This data set lists the electron affinity and mean nearest-neighbour distance of 17 films that contain vanadium. All values were calculated with PBEsol in the unnamed code.

```
crystal               crystal structure                     film  electron affinity (eV)  mean nearest-neighbour distance (Å)
VSbO4(100)                        I-4m2                    3.9 Å                   4.343                                1.799
ScVO4(101)                       I4_1/a                    8.8 Å                   3.893                                1.772
Li10V3Al5Co2O20(100)                  –  10 Å, Co at the surface                   3.523                                1.855
VTlO3(010)                         Pbcm                   21.9 Å                   4.282                                1.895
NbVO4(100)                         Imm2                    3.9 Å                   3.958                                1.829
V2O5(100)                          Pmmn                    7.1 Å                   5.637                                1.665
BiVO4(100)                     I4_1/amd                   11.0 Å                   4.966                                1.809
Ca2VN3(001)                        C2/c                   11.5 Å                   2.932                                1.965
Na3VO4(100)                       I-42m                    7.5 Å                   3.346                                1.887
CsVBr3(11-20)                  P6_3/mmc                    7.5 Å                   2.700                                2.772
Li2VO2F(110)                       C2/m                    7.9 Å                   2.678                                1.909
V2CuO6(100)                         P-1                    3.5 Å                   5.992                                1.712
HfVO4(001)                       P2_1/c                    5.1 Å                   4.201                                1.820
YVO4(101)                        I4_1/a                    4.6 Å                   3.549                                1.786
Li2VAlO4(100)                         –   10 Å, V at the surface                   2.415                                1.853
VTl2CS(11-20)                     P-6m2                    3.5 Å                   3.273                                2.281
V2Mn2O7(110)                       C2/m                   15.0 Å                   5.079                                1.785
```

Sorting the table by mean nearest-neighbour distance shows that the electron affinity is mostly smaller where the mean nearest-neighbour distance is larger, though not in every case. VTlO3(010) and YVO4(101) go against this tendency. The mean nearest-neighbour distance of VTlO3(010) is larger (1.895 Å compared with 1.786 Å), but its electron affinity, at 4.282 eV, is larger than the 3.549 eV of YVO4(101). BiVO4(100) and ScVO4(101) also run against the trend. At 1.809 Å, the mean nearest-neighbour distance of BiVO4(100) is larger than that of ScVO4(101), which is 1.772 Å. Even so, BiVO4(100) has the larger electron affinity: 4.966 eV, compared with 3.893 eV for ScVO4(101). Of the crystals listed, Li2VAlO4(100) has the smallest electron affinity (2.415 eV) and V2CuO6(100) the largest (5.992 eV).